# Computed surface energy and mean nearest-neighbour distance for films that contain cadmium

We calculated the surface energy and mean nearest-neighbour distance of 9 films that contain cadmium using MACE-MPA-0 as implemented in MACE 0.3.16, and the results are collected in the following table.

| crystal | crystal structure | film | surface energy (J/m²) | mean nearest-neighbour distance (Å) |
|---|---|---|---|---|
| Al2Cd(100) | Immm | 4.3 Å | 0.8 | 2.8406 |
| Cd4TeS3(11-20) | R-3m | 9.7 Å | 0.4 | 2.6873 |
| CdSe(10-10) | wurtzite | 7.6 Å | 0.2 | 2.6248 |
| BaCdPF(100) | P4/nmm | 6.6 Å | 0.6 | 2.5895 |
| K2CdSiSe4(100) | I-4 | 3.8 Å | 0.3 | 2.5871 |
| MgCdSe2(11-20) | P3m1 | 6.5 Å | 0.4 | 2.5684 |
| Zn3Cd2Te3Se2(11-20) | R3m | 4.4 Å | 0.1 | 2.5555 |
| Cd2HgSeS2(11-20) | P3m1 | 4.3 Å | 0.2 | 2.5271 |
| ZnCdSeS(11-20) | R3m | 8.2 Å | 0.2 | 2.4225 |

The surface energy is highest for Al2Cd(100) (0.8 J/m²) and lowest for Zn3Cd2Te3Se2(11-20) (0.1 J/m²). Across the table, the surface energy generally follows the mean nearest-neighbour distance: where the mean nearest-neighbour distance is larger, the surface energy is usually higher too.

For CdSe(10-10) and MgCdSe2(11-20) the tendency does not hold. With 2.6248 Å, the mean nearest-neighbour distance of CdSe(10-10) is larger than the 2.5684 Å of MgCdSe2(11-20), yet its surface energy, 0.2 J/m², is lower than 0.4 J/m². A further exception concerns Zn3Cd2Te3Se2(11-20) and ZnCdSeS(11-20): although Zn3Cd2Te3Se2(11-20) has the larger mean nearest-neighbour distance (2.5555 Å against 2.4225 Å), its surface energy of 0.1 J/m² is lower than the 0.2 J/m² found for ZnCdSeS(11-20). A similar mean nearest-neighbour distance, 2.5684 Å for MgCdSe2(11-20) and 2.5555 Å for Zn3Cd2Te3Se2(11-20), does not imply a similar surface energy: the values are 0.4 J/m² and 0.1 J/m². For the 6 crystals that contain selenium, the mean surface energy amounts to 0.2 J/m², whereas the other crystals have a mean of 0.6 J/m².